## Point defects in crystals that contain aluminium and their maximum shift of a host atom and defect formation energy

We ran MACE-MPA-0 calculations in MACE on 17 point defects in crystals that contain aluminium, and what you see in the table are the resulting maximum shift of a host atom and defect formation energy.

```
crystal      crystal structure                                                defect  max. shift of a host atom (Å)  defect formation energy (eV)
Ba5Al5Pb                 P-6m2                     Pb interstitial, cell of 34 atoms                           3.73                         0.573
Li2AlAgN2               Pmn2_1                     Al interstitial, cell of 25 atoms                           2.32                        −1.038
GaAlN2                    P3m1                      N interstitial, cell of 49 atoms                           0.74                         3.714
AlIn2Sb2As                P3m1                      O interstitial, cell of 25 atoms                           0.57                        −2.127
La3AlO                   Pm-3m                   Al-on-La antisite, cell of 40 atoms                           0.44                         1.371
AlAs               zinc blende                          As vacancy, cell of 31 atoms                           0.37                         2.444
AlGa5As2N4                P3m1  As vacancy (next to 3 Al and 1 Ga), cell of 35 atoms                           0.36                         0.486
ScAlO3                     R-3                          Al vacancy, cell of 39 atoms                           0.26                        11.336
Al2SiO5                    P-1            O vacancy (site 9 of 10), cell of 31 atoms                           0.20                         6.599
Al7Ni                     C2/m                   Al-on-Ni antisite, cell of 32 atoms                           0.14                         0.970
Ga3AlN4                   Amm2            N vacancy (next to 4 Ga), cell of 31 atoms                           0.12                         3.275
Al3Sb2As                 P-4m2                     Al interstitial, cell of 25 atoms                           0.10                         1.593
Al3Co                   P4/mmm                          Co vacancy, cell of 31 atoms                           0.10                         0.901
Al10WMo                   P312            Al vacancy (site 1 of 5), cell of 35 atoms                           0.09                         1.546
Ti2AlCu                   Pmmm                   Al-on-Cu antisite, cell of 32 atoms                           0.05                        −0.810
Al6CoRh2Ru3               Cmmm            Ru vacancy (site 1 of 2), cell of 35 atoms                           0.03                         1.649
Al2RhRu                 P4/mmm                   Rh-on-Ru antisite, cell of 32 atoms                           0.02                        −0.859
```

Knowing the maximum shift of a host atom of a crystal in this table doesn't really tell you much about its defect formation energy. Among these crystals, the Al vacancy in ScAlO3 has the highest defect formation energy, 11.336 eV, while the O interstitial in AlIn2Sb2As has the lowest, −2.127 eV.

The defects are neutral, and their energies are for atoms exchanged with the pure elements.